Below are the maximum atomic spin moment, distance to the site's neighbours, change in volume per atom and density of states near the Fermi level of 10 point defects in crystals that contain cobalt. The calculations used PBEsol as implemented in GPAW.

<table>
<tr><th>crystal</th><th>crystal structure</th><th>defect</th><th>max. spin moment of an atom (μB)</th><th>mean distance to neighbours (Å)</th><th>change in volume (%)</th><th>DOS within 0.4 eV of the Fermi level (states/eV per atom)</th></tr>
<tr><td>Cs2CoF6</td><td>Fm-3m</td><td>Al-doped, cell of 36 atoms</td><td>0.989</td><td>1.836</td><td>0.88</td><td>0.59</td></tr>
<tr><td>NbCo4W</td><td>F-43m</td><td>V-doped, cell of 24 atoms</td><td>0.309</td><td>2.752</td><td>−0.53</td><td>1.60</td></tr>
<tr><td>FeCo4Ni</td><td>P3m1</td><td>25% Ga, +1% biaxial strain in the (0001) plane</td><td>2.304</td><td>2.502</td><td>0.82</td><td>1.00</td></tr>
<tr><td>Fe5Co2Ni2Pt</td><td>P4mm</td><td>20% Au</td><td>2.761</td><td>2.711</td><td>5.20</td><td>0.95</td></tr>
<tr><td>NbFeCo3Cu3</td><td>P-4m2</td><td>16.7% Zn</td><td>2.717</td><td>2.605</td><td>2.28</td><td>0.88</td></tr>
<tr><td>Co2Ge</td><td>Pnma</td><td>25% As</td><td>0.565</td><td>2.439</td><td>0.31</td><td>1.00</td></tr>
<tr><td>AlFeCo2</td><td>P4/mmm</td><td>12.5% Mo</td><td>2.716</td><td>2.474</td><td>1.37</td><td>0.57</td></tr>
<tr><td>FeCo2</td><td>P-3m1</td><td>11.1% Pt</td><td>2.401</td><td>2.534</td><td>2.11</td><td>1.14</td></tr>
<tr><td>Fe9Co7</td><td>Pm-3m</td><td>5.56% Mn</td><td>2.727</td><td>2.440</td><td>−0.04</td><td>0.74</td></tr>
<tr><td>Fe3Co2Ni7</td><td>Pmmm</td><td>14.3% Au</td><td>2.819</td><td>2.577</td><td>6.08</td><td>0.89</td></tr>
</table>

Of all entries, Fe3Co2Ni7 with 14.3% Au has the largest change in volume per atom (6.08 %) and V-doped NbCo4W the smallest change in volume per atom (−0.53 %). There is a tendency for the maximum atomic spin moment to be larger when the change in volume per atom is larger. The tendency does not hold for Al-doped Cs2CoF6 and Fe9Co7 with 5.56% Mn. Although Al-doped Cs2CoF6 has a larger change in volume per atom (0.88 % against −0.04 %), its maximum atomic spin moment of 0.989 μB is smaller than the 2.727 μB of Fe9Co7 with 5.56% Mn. The 3 crystals that contain nickel have a mean change in volume per atom of 4.03 %, the others a mean of 0.91 %.